## Comparing refractive index at 589 nm and extinction coefficient at 589 nm among crystals that contain selenium

Here we look at 6 crystals that contain selenium. Their refractive index at 589 nm and extinction coefficient at 589 nm, as listed below, are results of calculations with PBEsol (shifted to the HSE06 gap), performed in VASP.

| crystal | refractive index at 589 nm | extinction coefficient at 589 nm |
|---|---|---|
| Zr2Zn2CuAg3Se8 (C2) | 3.293 | 0.05 |
| ZrZnCu2Se4 (I-42m) | 3.449 | 0.06 |
| Y2Se3 (P-3m1) | 3.245 | 0.00 |
| ZrZnAg2Se4 (I-42m) | 3.106 | 0.01 |
| Zr2Zn2Cu3AgSe8 (C2) | 3.442 | 0.07 |
| ZrZnCuAgSe4 (I-4) | 3.312 | 0.03 |

Of the crystals in the table, ZrZnCu2Se4 has the highest refractive index at 589 nm, 3.449, and ZrZnAg2Se4 has the lowest, 3.106. In most cases, a crystal whose refractive index at 589 nm is higher also has an extinction coefficient at 589 nm that is higher. Not every crystal fits this picture. For ZrZnCu2Se4 the refractive index at 589 nm is 3.449, which is higher than the 3.442 of Zr2Zn2Cu3AgSe8, but for Zr2Zn2Cu3AgSe8 the extinction coefficient at 589 nm is 0.07, and that of ZrZnCu2Se4, 0.06, is lower.